**Table of maximum atomic spin moment and maximum gap near the Fermi level for point defects in crystals that contain oxygen**

For 10 point defects in crystals that contain oxygen, we worked out the maximum atomic spin moment and maximum gap near the Fermi level. The method was HSE03, and the program was VASP 6.6.1. The table shows the values. The crystal structures were relaxed with r2SCAN before these calculations.

| crystal | crystal structure | defect | max. spin moment of an atom (μB) | max. gap near the Fermi level (eV) |
|---|---|---|---|---|
| ZnCd5O6 | P-3m1 | Cd vacancy (site 1 of 3), cell of 35 atoms | 0.20 | 0.7 |
| LiNbO2 | P6_3/mmc | Cl-doped, cell of 32 atoms | 0.21 | 1.6 |
| Sr3HfTi2O9 | P-3m1 | Bi-doped, cell of 30 atoms | 0.25 | 1.5 |
| Mg2ZnO3 | P2_1/m | Zn vacancy, cell of 23 atoms | 0.31 | 4.3 |
| ScAl3O6 | R3 | 16.7% N | 0.55 | 3.2 |
| Si2GeSnO8 | Cmm2 | Si vacancy (site 1 of 2), cell of 23 atoms | 0.56 | 2.8 |
| KLaTi2O6 | P4/mmm | N-doped, cell of 40 atoms | 0.57 | 1.4 |
| BaSr2Ti3O9 | P-3m1 | Ti vacancy (site 1 of 2), cell of 29 atoms | 0.58 | 1.0 |
| MgZn2O3 | P3m1 | 16.7% N | 0.70 | 0.2 |
| HfO2 | Pca2_1 | Hf vacancy, cell of 23 atoms | 0.77 | 3.3 |

There is no clear trend between maximum atomic spin moment and maximum gap near the Fermi level in this set of crystals.